Crystals that contain magnesium: formation energy and effective electron mass

For 7 crystals that contain magnesium, the formation energy and effective electron mass shown below come from calculations with PBEsol, run in Quantum ESPRESSO.

| crystal | formation energy (eV/atom) | electron mass (mₑ) |
|---|---|---|
| SrMgHfTiO6 (Pmm2) | -3.1205 | 0.8 |
| MgZn4SeS4 (R3m) | -0.8969 | 0.2 |
| Mg3ScGaO6 (R3m) | -2.7402 | 0.5 |
| MgHgS2 (P-4m2) | -0.7941 | 0.1 |
| Mg2Al3GaO8 (R-3m) | -2.8403 | 0.3 |
| MgCd4Te5 (I-4m2) | -0.4576 | 0.1 |
| Mg4Ta2O9 (P-3c1) | -2.9041 | 1.1 |

Looking at formation energy alone, MgCd4Te5 leads with -0.4576 eV/atom, and SrMgHfTiO6 trails with -3.1205 eV/atom. As a rule, the effective electron mass falls as the formation energy rises in this table. The tendency has exceptions, among them Mg3ScGaO6 and Mg2Al3GaO8. Although the formation energy of Mg3ScGaO6 is higher, at -2.7402 eV/atom against -2.8403 eV/atom, its effective electron mass is larger: 0.5 mₑ against 0.3 mₑ.